Calculations with PET-OMAD-S+D3(BJ) in UPET 0.3.1 give the volume per atom and density of the 10 crystals that contain scandium listed below. No calculation enters the mean atomic mass, which is fixed by the formula of each crystal.

| crystal | structure | volume per atom (Å³) | mean atomic mass (u) | density (g/cm³) |
|---|---|---|---|---|
| Sc2Al3BN6 | Cm | 10.47 | 22.14 | 3.510 |
| Sc2AlN3 | Immm | 10.03 | 26.49 | 4.387 |
| Sc3AlN4 | C2/m | 10.22 | 27.23 | 4.426 |
| YSc2AlN4 | I4/mmm | 11.13 | 32.73 | 4.882 |
| Sc4ZnCdO8 | F-43m | 12.09 | 34.69 | 4.764 |
| Y2ScAlN4 | Cm | 11.95 | 38.22 | 5.309 |
| YSc2Ga2N5 | Imm2 | 10.99 | 38.83 | 5.870 |
| Y2ScGaN4 | Cm | 12.21 | 43.56 | 5.926 |
| Y2ScInN4 | Cm | 12.78 | 49.20 | 6.391 |
| Sc2GeTe2Se2 | Imm2 | 24.33 | 82.24 | 5.614 |

Of all entries, Y2ScInN4 shows the highest density and Sc2Al3BN6 the lowest density. There is a tendency for the mean atomic mass to be higher in crystals whose density is higher. The tendency does not hold for Y2ScGaN4 and Sc2GeTe2Se2. The density of Y2ScGaN4 is higher (5.926 g/cm³ against 5.614 g/cm³), but its mean atomic mass is lower (43.56 u against 82.24 u). Volume per atom: 24.33 Å³ for Sc2GeTe2Se2, 12.21 Å³ for Y2ScGaN4. This explains why Sc2GeTe2Se2 is less dense than Y2ScGaN4 even with the heavier atoms, because density is mass per atom divided by volume per atom. In the series Y2ScAlN4 5.309 g/cm³, Y2ScGaN4 5.926 g/cm³, Y2ScInN4 6.391 g/cm³, only one element changes, moving down its group, and each step raises the density. Among the 5 crystals that contain aluminium, the mean density is 4.503 g/cm³. The other crystals give a mean of 5.713 g/cm³.